**Crystals of space group P4bm: lattice parameter c and mean nearest-neighbour distance**

Below are the lattice parameter c and mean nearest-neighbour distance of 7 crystals of space group P4bm. All values were calculated with PBEsol using VASP 6.6.1.

```
crystal    c (Å)  mean nearest-neighbour distance (Å)
Y3Sn6N11    5.53                               2.0846
Y3Ge6N11    5.10                               1.9019
BaLaCuBO5   7.50                               1.8516
SrLaCuBO5   7.42                               1.8341
Y3Si6N11    4.85                               1.8124
In3Si6N11   4.88                               1.8013
Sc3Si6N11   4.81                               1.7812
```

With 7.50 Å, BaLaCuBO5 has the largest lattice parameter c listed, while Sc3Si6N11 has the smallest at 4.81 Å. The table shows a tendency for a larger mean nearest-neighbour distance to go along with a larger lattice parameter c. Y3Sn6N11 and BaLaCuBO5 go against this tendency. The mean nearest-neighbour distance of Y3Sn6N11 is larger (2.0846 Å against 1.8516 Å), but its lattice parameter c is smaller (5.53 Å against 7.50 Å). Of the crystals in the table, 3 contain silicon. Their mean lattice parameter c is 4.85 Å, while the remaining ones average 6.39 Å.